Below are the effective hole mass, minimum direct gap and effective electron mass of 15 crystals of three elements. They were calculated with VASP 6.6.1, using r2SCAN+rVV10. The crystal structures had been relaxed with PBE+D3(BJ) before these calculations.

```
crystal,structure,hole mass (mₑ),minimum direct gap (eV),electron mass (mₑ)
Ga2TeSe,P-6m2,0.160,0.5,0.104
GaIn3Se4,P3m1,0.202,0.7,0.108
GaInSe2,P6_3mc,0.208,0.8,0.113
GaTlS2,P-6m2,0.214,0.6,0.126
CdHgI4,P-4m2,0.581,1.8,0.253
AlB7As8,Imm2,0.673,0.8,0.335
AlB7P8,Imm2,0.442,0.9,0.353
CuPS2,Pnma,1.058,0.5,0.380
Bi2I3Br3,Cm,0.794,2.6,0.466
Zr2Se3S,P3m1,0.273,1.2,0.468
BiSbI6,R3,1.352,2.4,0.525
ZrSn3S8,C2/m,0.637,1.0,0.551
Mo2TeS3,Imm2,2.447,0.7,0.614
Zr2SeS3,P3m1,0.333,1.3,0.656
SnPbI6,R3,0.922,0.9,0.822
```

Crystals with a larger effective hole mass mostly had a larger effective electron mass as well. CuPS2 and Zr2SeS3 did not follow this tendency. CuPS2 had the larger effective hole mass of the two (1.058 mₑ against 0.333 mₑ), but its effective electron mass of 0.380 mₑ was smaller than the 0.656 mₑ of Zr2SeS3. Of the entries, 5 contain selenium. Their mean effective hole mass was 0.235 mₑ, compared with 0.912 mₑ for the others. Mo2TeS3 had the largest effective hole mass in the table (2.447 mₑ), and Ga2TeSe had the smallest effective hole mass (0.160 mₑ).